Values of minimum direct gaps for a set of crystals that contain titanium

Listed here are 16 crystals that contain titanium together with their minimum direct gaps, which were computed with PBEsol0 using VASP 6.6.1. All structures had already been relaxed with PBEsol. The calculations here used those structures. Do not count the mean atomic mass among the results. You can work it out from the formula.

```
crystal            structure  mean atomic mass (u)  minimum direct gap (eV)
TiNiSn          half-Heusler                  75.1                      2.3
ZrTi2Pb3O9                Cm                  63.5                      4.6
PbTiO3      cubic perovskite                  60.6                      3.4
Ba2TiSnO6             P4/mmm                  53.7                      4.1
ZrHf2TiO8              P-42m                  52.0                      5.9
La3Ti2N3O4             I-4m2                  51.5                      2.9
HfTiO4                 I-4m2                  48.4                      4.8
Sr2ZrTiO6              Fm-3m                  41.0                      4.7
Mg2HfTiO6                 R3                  37.1                      6.2
SrTiO3                I4/mcm                  36.7                      4.1
ZrTiO4                  Cmmm                  33.8                      4.6
TiO2                  P3_121                  26.6                      5.9
TiO2                  rutile                  26.6                      4.0
TiO2                P4_2/mnm                  26.6                      4.0
TiO2                I4_1/amd                  26.6                      4.7
TiO2                    Pbca                  26.6                      4.5
```

In this table, knowing the minimum direct gap of a crystal tells you little about its mean atomic mass. The two are not clearly linked.